Here are 12 crystals that contain selenium. We calculated their volume per atom and density with rev-vdW-DF2, using VASP. The mean atomic mass is just the formula, worked out. No calculation needed.

| crystal | structure | mean atomic mass (u) | volume per atom (Å³) | density (g/cm³) |
|---|---|---|---|---|
| Cu3Se2S | P4/nmm | 63.44 | 18.21 | 5.79 |
| Pt3ReSe7S | P3m1 | 113.03 | 20.56 | 9.13 |
| TaPt2MoSe8 | P-6m2 | 108.24 | 21.24 | 8.46 |
| NbSe2 | P-6m2 | 83.62 | 21.56 | 6.44 |
| MgSe2 | CdI2 type | 60.75 | 22.52 | 4.48 |
| W2Mo2Te5Se3 | P3m1 | 119.54 | 23.51 | 8.44 |
| Zr2TiSe6 | R-3 | 78.24 | 23.91 | 5.43 |
| NbGaTe2Se2 | P-6m2 | 95.96 | 23.93 | 6.66 |
| ZrTi3Te3Se5 | P3m1 | 84.37 | 24.22 | 5.79 |
| Re2W2Te7Se | Pm | 142.69 | 25.24 | 9.39 |
| MgSn2Se3 | P4/nmm | 83.11 | 28.02 | 4.93 |
| Pb2TeSe | P2_1/m | 155.24 | 31.86 | 8.09 |

For the density, the two ends are Re2W2Te7Se at 9.39 g/cm³ and MgSe2 at 4.48 g/cm³. Put the mean atomic mass next to the density. Mostly, when one goes up, so does the other. The trend isn't perfect. Compare Pb2TeSe with Pt3ReSe7S. Mean atomic mass: 155.24 u and 113.03 u. Density: 8.09 g/cm³ and 9.13 g/cm³. So Pb2TeSe has the higher mean atomic mass, but its density is lower. Look at the volume per atom. For Pb2TeSe it is 31.86 Å³. For Pt3ReSe7S it is 20.56 Å³. Density is mean atomic mass over volume per atom. So Pb2TeSe ends up less dense, even with the heavier atoms.